We calculate the maximum atomic spin moment, gap between filled and empty levels, defect formation energy and maximum shift of a host atom of 7 point defects in crystals that contain manganese with r2SCAN+rVV10, using the unnamed plane-wave code, and collect the results in the table below.

| crystal | crystal structure | defect | max. spin moment of an atom (μB) | gap between filled and empty levels (eV) | defect formation energy (eV) | max. shift of a host atom (Å) |
|---|---|---|---|---|---|---|
| Mn2O3 | Ia-3 | Mn vacancy (site 1 of 2), cell of 39 atoms | 3.5 | 0.5 | -1.501 | 0.371 |
| Mn2Ga2S5 | P-3m1 | H interstitial, cell of 37 atoms | 4.4 | 0.0 | 1.137 | 0.620 |
| MnO | R-3m | Mn vacancy, cell of 27 atoms | 4.2 | 0.0 | 1.930 | 0.249 |
| Na6MnCl8 | Fm-3m | Cl vacancy (5-fold site), cell of 29 atoms | 4.5 | 0.7 | 4.736 | 0.072 |
| MgMnTeO6 | P312 | Te interstitial, cell of 28 atoms | 2.3 | 0.2 | 5.960 | 2.086 |
| MnNiHO3 | Cmc2_1 | Mn vacancy, cell of 23 atoms | 2.5 | 0.6 | 6.294 | 0.324 |
| Y2Mn2O7 | Fd-3m | Mn vacancy, cell of 43 atoms | 2.5 | 0.0 | 12.466 | 0.155 |

Comparing the maximum shift of a host atom with the gap between filled and empty levels, we see no consistent pattern.